For 11 crystals that contain nitrogen, I calculated the effective electron mass and band gap with LDA in SIESTA. The results are in the table below. The band gaps given here come from LDA, which usually yields values smaller than measured ones.

```
crystal          electron mass (mₑ)  band gap (eV)
Nb3Ga3N8 (P-6)                 0.87           0.43
Ga3In2N5 (R3m)                 0.08           0.51
LiZnN (P-43m)                  0.18           1.12
Ga3AsPN (P2_1)                 0.11           1.28
Hf3Si3N8 (Imm2)                0.74           1.49
Hf3Ge3N8 (C2)                  0.55           1.54
NbNO (C2/m)                    0.74           1.65
ScInN2 (P3m1)                  0.22           1.67
Mg2GeSnN4 (Pc)                 0.21           1.92
ZnCdC2N4 (R-3m)                0.70           2.05
Si3N4 (I-43d)                  0.61           3.87
```

Of the crystals in the table, Nb3Ga3N8 has the largest effective electron mass, at 0.87 mₑ, and Ga3In2N5 has the smallest effective electron mass, at 0.08 mₑ. The band gap does not follow the effective electron mass in any clear way here.